### Density of states near the Fermi level and mean nearest-neighbour distance in crystals that contain arsenic

For 16 crystals that contain arsenic, the table gives the density of states near the Fermi level and mean nearest-neighbour distance as calculated with WC in GPAW. The mean atomic mass does not come from the calculations. It follows from the formula.

```
crystal,mean atomic mass (u),DOS within 0.2 eV of the Fermi level (states/eV per atom),mean nearest-neighbour distance (Å)
Ga3AsN2 (Imm2),52.0,0.052,2.0592
In2BAsP2 (I-4m2),62.9,0.070,2.3306
TaAs (WC type),127.9,0.144,2.6107
ZrAs (P6_3/mmc),83.1,0.305,2.6813
SnAs (rock salt),96.8,0.320,2.8586
AlAs (rock salt),51.0,0.403,2.6303
RhPbAsP (P3m1),104.0,0.475,2.4190
IrPbAsP (P3m1),126.3,0.478,2.4177
CaFe2As2 (I4/mmm),60.3,0.520,2.4593
RuPbAsP (P3m1),103.5,0.555,2.4202
NiAs (NiAs type),66.8,0.579,2.4276
SrPtAs (P6_3/mmc),119.2,0.642,2.7443
BaRh2As2 (I4/mmm),98.6,0.679,2.6383
LaFe2As2 (I4/mmm),80.1,0.753,2.4798
FeNiAs (P-62m),63.2,0.858,2.3229
NbAs (rock salt),83.9,0.881,2.6101
```

Knowing the mean atomic mass of a crystal in this table tells us little about its density of states near the Fermi level. If we take the 3 crystals that contain iron, their density of states near the Fermi level averages 0.710 states/eV per atom. The rest average 0.429 states/eV per atom.